**Table of densities of states near the Fermi level for crystals of four elements**

Calculated here with HSE12 in the unnamed plane-wave code: densities of states near the Fermi level of 14 crystals of four elements, one row per crystal. Structures were relaxed beforehand with r2SCAN. Unlike the other columns, the mean atomic mass was not obtained from the calculations. It follows from the formula.

```json
[
  {"crystal": "TiTaCN (Pmm2)", "DOS within 0.2 eV of the Fermi level (states/eV per atom)": 0.39, "mean atomic mass (u)": 63.7},
  {"crystal": "ZrTaNbRu3 (P4mm)", "DOS within 0.2 eV of the Fermi level (states/eV per atom)": 0.68, "mean atomic mass (u)": 111.4},
  {"crystal": "ZnGaCuIr (I-4m2)", "DOS within 0.2 eV of the Fermi level (states/eV per atom)": 0.22, "mean atomic mass (u)": 97.7},
  {"crystal": "TaNbCN (Pmm2)", "DOS within 0.2 eV of the Fermi level (states/eV per atom)": 0.39, "mean atomic mass (u)": 75.0},
  {"crystal": "TaMoCN (Pmm2)", "DOS within 0.2 eV of the Fermi level (states/eV per atom)": 0.05, "mean atomic mass (u)": 75.7},
  {"crystal": "ZrHf2VN4 (P3m1)", "DOS within 0.2 eV of the Fermi level (states/eV per atom)": 0.29, "mean atomic mass (u)": 69.4},
  {"crystal": "HfTaNbRu3 (P4mm)", "DOS within 0.2 eV of the Fermi level (states/eV per atom)": 0.66, "mean atomic mass (u)": 125.9},
  {"crystal": "AlGa3PN3 (P3m1)", "DOS within 0.2 eV of the Fermi level (states/eV per atom)": 0.02, "mean atomic mass (u)": 38.6},
  {"crystal": "TiTaNbRu3 (P4mm)", "DOS within 0.2 eV of the Fermi level (states/eV per atom)": 0.51, "mean atomic mass (u)": 104.2},
  {"crystal": "ZrHf2WN4 (P3m1)", "DOS within 0.2 eV of the Fermi level (states/eV per atom)": 0.16, "mean atomic mass (u)": 86.0},
  {"crystal": "AlIn3PN3 (P3m1)", "DOS within 0.2 eV of the Fermi level (states/eV per atom)": 0.06, "mean atomic mass (u)": 55.6},
  {"crystal": "ZrHf2TaN4 (P3m1)", "DOS within 0.2 eV of the Fermi level (states/eV per atom)": 0.28, "mean atomic mass (u)": 85.6},
  {"crystal": "Zr3NbC2N2 (R-3m)", "DOS within 0.2 eV of the Fermi level (states/eV per atom)": 0.26, "mean atomic mass (u)": 52.3},
  {"crystal": "TaNbRu3W (P4mm)", "DOS within 0.2 eV of the Fermi level (states/eV per atom)": 0.47, "mean atomic mass (u)": 126.8}
]
```

On the whole, mean atomic mass and density of states near the Fermi level rise together. Where the mean atomic mass is higher, the density of states near the Fermi level is mostly higher too. Compared with TiTaCN, ZrHf2WN4 has a higher mean atomic mass, 86.0 u against 63.7 u, and nevertheless a lower density of states near the Fermi level, 0.16 states/eV per atom against 0.39 states/eV per atom.